We computed elastic constant C13, Grüneisen parameter and density with PBEsol in Quantum ESPRESSO for 10 crystals that contain selenium, and the table gives the results.

```
crystal          C13 (GPa)  Grüneisen parameter at 300 K  density (g/cm³)
VSe (WC type)        97.29                          1.66              7.2
TiSiSe (P4/nmm)      73.17                          1.58              5.5
HfSe (WC type)      110.89                          1.55             11.4
TiSe (WC type)       90.45                          1.54              6.4
BaSe3 (P-42_1m)      21.99                          1.52              5.7
ZrSiSe (P4/nmm)      80.67                          1.46              6.1
NaLiSe (P4/nmm)      20.37                          1.43              3.1
MgZnSeS (R3m)        39.02                          0.71              3.7
ZnAl2Se4 (I-4)       33.52                          0.62              4.4
MgCdSe2 (R3m)        34.55                          0.47              4.5
```

If you compare crystals two at a time, the one with the larger Grüneisen parameter mostly also has the higher density. Look at NaLiSe and MgCdSe2 to see that the rule is not strict: NaLiSe has a larger Grüneisen parameter (1.43 against 0.47), but a lower density (3.1 g/cm³ against 4.5 g/cm³). The largest Grüneisen parameter in the table belongs to VSe (1.66), the smallest to MgCdSe2 (0.47).